Crystals that contain oxygen: bulk modulus, elastic constant C44 and elastic constant C11

The table lists the bulk modulus, elastic constant C44 and elastic constant C11 of 11 crystals that contain oxygen, calculated with SevenNet-l3i5+D3(BJ) in SevenNet 0.13.0.

```
crystal        structure  bulk modulus (GPa)  C44 (GPa)  C11 (GPa)
ZrHfSiGeO8         I-4m2              211.71      82.64        378
HfO2            P4_2/nmc              184.31      24.16        366
LuAl3O6              R-3              200.45      91.66        363
Y2Al3GaIn2O12         R3              175.83      73.03        313
Rb3Ta3B2O12        P-62m              158.54      40.98        311
AlIn3O6               R3              171.10      70.53        306
LuScO3              R-3c              137.18      52.61        253
ScZnInO4             R3m              144.89      48.17        228
ZnI2O6                P3               39.46      22.46         87
K4TaSbO6              P3               42.82       6.14         84
HO              P4_12_12               17.02       9.95         77
```

The elastic constant C11 and the bulk modulus tend to rise together: a higher elastic constant C11 usually comes with a higher bulk modulus. The tendency does not hold for HfO2 and LuAl3O6. Although HfO2 has a higher elastic constant C11 (366 GPa against 363 GPa), its bulk modulus is lower than that of LuAl3O6 (184.31 GPa against 200.45 GPa). On average, the bulk modulus is 182.46 GPa for the 3 crystals that contain aluminium and 116.99 GPa for the rest.